This table gives calculated values of the maximum atomic spin moment and maximum gap near the Fermi level for 6 strontium-doped crystals. All calculations were carried out with r2SCAN in VASP.

| crystal | crystal structure | defect | max. spin moment of an atom (μB) | max. gap near the Fermi level (eV) |
|---|---|---|---|---|
| K2MoO4 | C2/m | Sr-doped, cell of 28 atoms | 0.629 | 3.64 |
| MgVO2 | C2/m | Sr-doped, cell of 32 atoms | 2.523 | 1.29 |
| LaNbO4 | I4_1/a | Sr-doped, cell of 24 atoms | 0.080 | 4.64 |
| YTaO4 | C2/c | Sr-doped, cell of 24 atoms | 0.121 | 4.61 |
| K3TaO8 | I-42m | Sr-doped, cell of 24 atoms | 0.122 | 2.03 |
| LaYO3 | R32 | Sr-doped, cell of 30 atoms | 0.122 | 4.41 |

The maximum atomic spin moment and the maximum gap near the Fermi level broadly move in opposite directions. A crystal with a larger maximum atomic spin moment will usually have a smaller maximum gap near the Fermi level, though not always. The trend does not hold everywhere. Compare Sr-doped K2MoO4 and Sr-doped K3TaO8, with a maximum atomic spin moment of 0.629 μB and 0.122 μB respectively. Although Sr-doped K2MoO4 has the larger maximum atomic spin moment, its maximum gap near the Fermi level of 3.64 eV is larger than the 2.03 eV found for Sr-doped K3TaO8. The largest maximum gap near the Fermi level here is that of Sr-doped LaNbO4, 4.64 eV, and the smallest is found for Sr-doped MgVO2, 1.29 eV.